The table lists the Poisson's ratio and volume per atom of 6 crystals that contain zirconium, calculated with PBEsol in VASP. The mean atomic mass in the table was obtained from the chemical formula and was not a result of the calculations. Whether all of these crystals can actually be made was not addressed by the calculations, and some of them exist only on paper.

```
crystal       structure  Poisson's ratio  volume per atom (Å³)  mean atomic mass (u)
Sr6ZrO8           Fm-3m            0.240                  17.1                    50
ZrV2        cubic Laves            0.456                  15.9                    64
ZrHf3CN            Amm2            0.268                  15.7                   109
ZrRu2Si2         I4/mmm            0.319                  15.3                    70
Ba2ZrSnO6         Fm-3m            0.248                  14.3                    58
BaSrZrPdO6        F-43m            0.264                  13.2                    52
```

On the whole, the mean atomic mass and the Poisson's ratio rose together: crystals whose mean atomic mass was higher mostly also had a higher Poisson's ratio. Compared with ZrV2, ZrHf3CN had a higher mean atomic mass (109 u against 64 u) but a lower Poisson's ratio (0.268 against 0.456), contrary to the trend.